### Crystals that contain fluorine: maximum zone-centre phonon frequency without LO shift and mean nearest-neighbour distance from calculation

The values in the table are the maximum zone-centre phonon frequency without LO shift and mean nearest-neighbour distance of 13 crystals that contain fluorine, each calculated with PBEsol in Quantum ESPRESSO.

| crystal | structure | max. phonon at Γ, no LO shift (cm⁻¹) | mean nearest-neighbour distance (Å) |
|---|---|---|---|
| AgF | CsCl type | 154.50 | 2.56 |
| RbF | zinc blende | 179.75 | 2.67 |
| CsSrF3 | cubic perovskite | 347.08 | 2.56 |
| MgCdF4 | Cmmm | 482.07 | 2.04 |
| ScTlF4 | P4/mmm | 513.57 | 2.18 |
| ZnPdF6 | R-3 | 570.41 | 1.94 |
| Li2PtF6 | P4_2/mnm | 621.29 | 1.96 |
| LiSbF6 | Fm-3m | 633.90 | 1.92 |
| KAsF6 | R-3 | 665.74 | 1.91 |
| SrHF | half-Heusler | 833.51 | 2.49 |
| LiBe2BO3F2 | R32 | 1304.05 | 1.57 |
| KSrCO3F | P-6m2 | 1434.24 | 1.82 |
| AlH2F | P4/mmm | 1954.40 | 1.73 |

The mean nearest-neighbour distance and the maximum zone-centre phonon frequency without LO shift tended to move in opposite directions in this table. The tendency did not hold for SrHF and ZnPdF6. Although SrHF had the larger mean nearest-neighbour distance, 2.49 Å against 1.94 Å, its maximum zone-centre phonon frequency without LO shift was higher (833.51 cm⁻¹ against 570.41 cm⁻¹). Among these crystals, RbF had the largest mean nearest-neighbour distance, at 2.67 Å, and LiBe2BO3F2 the smallest, at 1.57 Å.